## Calculated maximum atomic spin moments of crystals of space group R3m

The maximum atomic spin moments shown here for 10 crystals of space group R3m were not measured but calculated, with rSCAN as implemented in VASP. The atomic positions and cell shapes were taken from an earlier relaxation with PBE. Values of the mean atomic mass were taken from the chemical formula and did not come from the calculations.

| crystal | max. spin moment of an atom (μB) | mean atomic mass (u) |
|---|---|---|
| Ta3Mn3Al2 | 2.9 | 95.20 |
| RuBiO3 | 0.8 | 71.61 |
| Nb3Mn3Al2 | 2.9 | 62.19 |
| LiFe3Co3Ge4 | 2.5 | 58.34 |
| LiFe3Co3SiGe3 | 2.5 | 54.30 |
| LiFe3Co3Si2Ge2 | 2.4 | 50.25 |
| LiFe3Co3Si3Ge | 2.3 | 46.20 |
| CaFe4HgO8 | 4.0 | 42.29 |
| LiFe3Co3Si4 | 2.1 | 42.15 |
| CaZnFe4O8 | 4.0 | 32.63 |

Ordering the crystals by maximum atomic spin moment did not bring their mean atomic mass into any evident pattern.